This table gives the minimum direct gap, electron affinity and ionisation energy of 17 films with (11-20) faces. The values come from HSE06 calculations run in VASP 6.6.1. The structures used here come from an earlier relaxation with r2SCAN.

```
crystal	crystal structure	film	minimum direct gap (eV)	electron affinity (eV)	ionisation energy (eV)
AlGa3InP5(11-20)	R3m	3.9 Å	2.8	3.4	6.1
NaYbS2(11-20)	R-3m	5.8 Å	2.8	2.4	5.2
SnPb4Te5(11-20)	R-3m	9.1 Å	1.3	3.7	5.0
ZnHgTeSe(11-20)	P3m1	8.5 Å	1.9	3.8	5.7
CdPbTeSe(11-20)	R3m	6.4 Å	2.5	3.1	5.4
CdSiSbN(11-20)	P3m1	5.9 Å	1.7	3.9	5.4
Ga2BAs3(11-20)	P3m1	3.9 Å	2.4	3.5	5.9
Al3Ga2Sb4P(11-20)	R3m	8.5 Å	1.8	3.9	5.2
Sc3AlN4(11-20)	R-3m	4.6 Å	1.0	2.9	3.8
Al3Ga2Sb5(11-20)	R3m	4.3 Å	2.1	3.5	5.4
ZnSiO3(11-20)	R3m	11.0 Å	4.7	3.5	8.0
MgTe(11-20)	wurtzite	9.2 Å	3.5	3.0	6.5
Sr2Au2AsP(11-20)	P-6m2	8.8 Å	1.0	2.9	3.9
CaZrNi2Sb2(11-20)	R3m	4.3 Å	1.1	2.8	3.8
HgSe(11-20)	wurtzite	8.9 Å	1.5	4.4	6.0
GaIn4As5(11-20)	R3m	6.4 Å	1.3	4.3	5.3
LiTaO2(11-20)	P6_3/mmc	7.2 Å	0.6	2.6	3.2
```

The minimum direct gap and the ionisation energy tend to rise together. Where the minimum direct gap is larger, the ionisation energy is mostly higher too. NaYbS2(11-20) and HgSe(11-20) form an exception. The minimum direct gap of NaYbS2(11-20) is 2.8 eV, against 1.5 eV for HgSe(11-20). The ionisation energy of NaYbS2(11-20) is 5.2 eV, which is lower than the 6.0 eV of HgSe(11-20). The highest ionisation energy in the table belongs to ZnSiO3(11-20), at 8.0 eV. The lowest belongs to LiTaO2(11-20), at 3.2 eV.